The table lists electron affinity, band gap and ionisation energy for 18 films with (100) faces. All values were calculated with HSE06@PBE in GPAW 26.7.0. The calculations start from structures already relaxed with PBE.

| crystal | crystal structure | film | electron affinity (eV) | band gap (eV) | ionisation energy (eV) |
|---|---|---|---|---|---|
| SiO2(100) | rutile | 19.0 Å | 3.37 | 6.392 | 9.8 |
| GaIn2N3(100) | Cmc2_1 | 5.2 Å | 4.64 | 1.101 | 5.7 |
| ZrO2(100) | P4_2/nmc | 21.7 Å | 1.62 | 5.501 | 7.1 |
| SrI2(100) | Pnma | 12.6 Å | 2.15 | 4.790 | 6.9 |
| AlIn2N3(100) | Cmc2_1 | 15.4 Å | 4.25 | 1.731 | 6.0 |
| Al3Ga2As3P2(100) | Imm2 | 6.0 Å | 4.78 | 1.009 | 5.8 |
| CdSO4(100) | Pmn2_1 | 6.6 Å | 4.33 | 4.623 | 8.9 |
| AlGa2SbAs2(100) | Imm2 | 8.4 Å | 3.81 | 1.318 | 5.1 |
| InAlN2(100) | Pna2_1 | 14.4 Å | 4.10 | 2.013 | 6.1 |
| BaZnPF(100) | P4/nmm | 4.2 Å | 2.63 | 1.943 | 4.6 |
| LaClO(100) | P4/nmm | 6.2 Å | 0.94 | 5.605 | 6.5 |
| AlIn4P5(100) | I-4 | 18.5 Å | 3.11 | 1.631 | 4.7 |
| In3AsP2(100) | I-4m2 | 6.4 Å | 4.27 | 1.180 | 5.5 |
| GaAlAs2(100) | P-4m2 | 10.2 Å | 4.08 | 1.420 | 5.5 |
| Ga4In2SbAsP4(100) | – | 8 Å, Sb at the surface | 3.56 | 1.791 | 5.3 |
| SiGe(100) | Pmma | 4.0 Å, H-capped | 2.59 | 2.841 | 5.4 |
| SnO2(100) | rutile | 4.8 Å | 6.17 | 3.218 | 9.4 |
| Al3AsP2(100) | I-4m2 | 3.9 Å | 3.45 | 2.817 | 6.3 |

Of all entries, SiO2(100) has the highest ionisation energy (9.8 eV) and BaZnPF(100) the lowest (4.6 eV). On the whole, band gap follows ionisation energy: where the ionisation energy is higher, the band gap tends to be larger. The trend does not hold for Al3Ga2As3P2(100) and BaZnPF(100). Although the ionisation energy of Al3Ga2As3P2(100) is higher (5.8 eV versus 4.6 eV), its band gap is smaller (1.009 eV versus 1.943 eV). Averaged over the 5 crystals that contain oxygen, the ionisation energy is 8.3 eV. The remaining crystals average 5.6 eV.